## Calculated density of states near the Fermi level and Fermi velocity of crystals of two elements

The table below lists the density of states near the Fermi level and Fermi velocity of 10 crystals of two elements, as calculated with r2SCAN+SOC in the unnamed code. Prior to these calculations, each crystal structure was relaxed with PBEsol. The mean atomic mass is not a result of the calculations but follows directly from the chemical formula.

| crystal | structure | mean atomic mass (u) | DOS within 0.2 eV of the Fermi level (states/eV per atom) | mean Fermi velocity (×10⁵ m/s) |
|---|---|---|---|---|
| AuSn2 | fluorite | 145 | 0.476 | 9.758 |
| RuW | R-3m | 142 | 0.858 | 5.724 |
| WMo | Cmmm | 140 | 0.468 | 8.130 |
| TaGe | I-4m2 | 127 | 0.527 | 6.305 |
| TaMo2 | Fmmm | 124 | 0.482 | 7.774 |
| LuBr2 | fluorite | 112 | 0.960 | 3.044 |
| Ga3Au | I4/mmm | 102 | 0.376 | 12.865 |
| TaC | WC type | 96 | 0.742 | 3.920 |
| GaGe | I-4m2 | 71 | 0.424 | 11.660 |
| Na3Sn | I4/mmm | 47 | 0.301 | 7.264 |

At one end of the range lies Ga3Au, whose Fermi velocity of 12.865 ×10⁵ m/s is the highest in the table. At the other end lies LuBr2, with 3.044 ×10⁵ m/s. The Fermi velocity and the density of states near the Fermi level are seen to move in opposite directions in most cases, so that crystals with a higher Fermi velocity tend to show a lower density of states near the Fermi level. If AuSn2 is compared with Na3Sn, the tendency is seen to be reversed. The Fermi velocity of AuSn2 (9.758 ×10⁵ m/s) is higher than that of Na3Sn (7.264 ×10⁵ m/s), whereas its density of states near the Fermi level (0.476 states/eV per atom) is higher than that of Na3Sn (0.301 states/eV per atom).